For 7 crystals of space group P4/nmm, we calculated the elastic constant C13, lattice parameter a and elastic constant C12 with EAM, using LAMMPS 22 Jul 2025. The results are given below.

```
crystal	C13 (GPa)	a (Å)	C12 (GPa)
CoNiPd4	163.0	2.706	115.8
NiPd	142.5	2.670	96.8
TiCuW	114.5	3.135	111.8
Ti2CoCu	110.8	3.048	112.8
CoNiPt	175.1	2.622	138.5
Cu2Ag3	109.3	2.877	79.7
CoCu	113.9	2.526	56.0
```

Where the elastic constant C12 is higher, the elastic constant C13 is usually higher too. The trend does not hold for Ti2CoCu and NiPd. Although the elastic constant C12 of Ti2CoCu is higher (112.8 GPa compared with 96.8 GPa), its elastic constant C13 is lower, at 110.8 GPa against 142.5 GPa. The 3 crystals that contain nickel have a mean elastic constant C12 of 117.0 GPa, compared with 90.1 GPa for the others.